This table covers 6 point defects in crystals that contain beryllium. Its columns give the maximum atomic spin moment and maximum gap near the Fermi level. The numbers come from HSE06 calculations run in the unnamed code. The crystal structures were relaxed before these calculations. This was done with another method, r2SCAN.

| crystal | crystal structure | defect | max. spin moment of an atom (μB) | max. gap near the Fermi level (eV) |
|---|---|---|---|---|
| BeSe | zinc blende | Ge-doped, cell of 54 atoms | 0.465 | 1.6 |
| BeTeO4 | I-4 | Te vacancy, cell of 29 atoms | 0.312 | 3.2 |
| BeSiN2 | Pna2_1 | Bi-doped, cell of 64 atoms | 0.196 | 2.6 |
| BeS | zinc blende | 6.25% As | 0.175 | 3.0 |
| KBe2BO3F2 | R32 | K vacancy, cell of 35 atoms | 0.139 | 8.1 |
| MgBe3O4 | I-42m | Ga-doped, cell of 64 atoms | 0.137 | 5.6 |

The maximum atomic spin moment is largest for Ge-doped BeSe. Its value is 0.465 μB. The maximum atomic spin moment is smallest for Ga-doped MgBe3O4. Its value is 0.137 μB. A pattern appears when we sort by maximum atomic spin moment. As the maximum atomic spin moment becomes larger, the maximum gap near the Fermi level mostly becomes smaller. Some crystals may break the pattern. Here is one exception. The maximum atomic spin moment of the Te vacancy in BeTeO4 is 0.312 μB, and that of Bi-doped BeSiN2 is 0.196 μB. So the Te vacancy in BeTeO4 has the larger maximum atomic spin moment. But the maximum gap near the Fermi level of the Te vacancy in BeTeO4 is larger: 3.2 eV, compared with 2.6 eV for Bi-doped BeSiN2.